### Overview of density, formation energy and volume per atom in crystals that contain tin

Values of density, formation energy and volume per atom were calculated for 12 crystals that contain tin using PET-OMat-S in UPET and are tabulated here. The mean atomic mass is computed from the formula and is not an output of the calculations.

```
crystal      structure  density (g/cm³)  formation energy (eV/atom)  volume per atom (Å³)  mean atomic mass (u)
AgPdPt4Sn2         R3m           14.899                       -0.23                 17.16                   154
Cs2CdSnI6         P4/m            4.518                       -1.08                 46.25                   126
Zr3Hf3AlSn          R3            9.216                       -0.24                 21.51                   119
CsSnI2Br        P4/mmm            4.142                       -1.17                 46.93                   117
InPdSn            Amm2            8.537                       -0.33                 22.04                   113
PdSn              R-3m            9.543                       -0.36                 19.59                   113
Ni2AuSn           Cmcm           12.104                       -0.12                 14.85                   108
ScMn6Ge2Sn4     P6/mmm            7.835                       -0.24                 16.22                    77
GeSnPb2Cl8          Pm            4.066                       -1.20                 30.26                    74
Si3GeSn            R3m            3.829                        0.11                 23.90                    55
Si6Ge5Sn          P31m            3.938                        0.05                 22.85                    54
Mg4SnSe3S2        R-3m            4.075                       -1.10                 21.07                    52
```

Crystals with a higher mean atomic mass tend to have a higher density as well, though not without exception. Cs2CdSnI6 is an exception to this: its mean atomic mass is higher than that of Ni2AuSn (126 u against 108 u), yet its density is lower (4.518 g/cm³ against 12.104 g/cm³). With a volume per atom of 46.25 Å³, the atoms of Cs2CdSnI6 occupy more space than those of Ni2AuSn, which need 14.85 Å³. This outweighs their larger mass and makes Cs2CdSnI6 the less dense crystal.